### Crystals of space group P4mm that contain tungsten and their formation energy and density

The table that follows gathers 8 crystals of space group P4mm that contain tungsten together with their formation energy and density. The values are not measured but calculated, with PBEsol as implemented in CP2K 2026.2. These results do not tell us which of the crystals can be made in practice. Several of them exist only as calculated structures.

```
crystal    formation energy (eV/atom)  density (g/cm³)
WMoO6                           -2.11              5.6
VWSi3Ge                         -0.35              8.0
WMoSi3Ge                        -0.35              8.7
RuWSi3Ge                        -0.25              8.9
TaWSi3Ge                        -0.36             10.0
TiTaCo9W                        -0.23             11.7
TaCo3Ru3W                       -0.12             13.7
TiTaW2                          -0.01             15.3
```

- No crystal in the table exceeds TiTaW2 in density (15.3 g/cm³), and none falls below WMoO6 (5.6 g/cm³).
- A higher density goes, in most cases, with a higher formation energy.
- Consider TaWSi3Ge and VWSi3Ge. The density is 10.0 g/cm³ for TaWSi3Ge and 8.0 g/cm³ for VWSi3Ge, so TaWSi3Ge has the higher density. Its formation energy, however, is lower: -0.36 eV/atom, as against -0.35 eV/atom.
- If I take only the 4 crystals that contain tantalum, the mean density comes to 12.7 g/cm³. The remaining crystals give a mean of 7.8 g/cm³.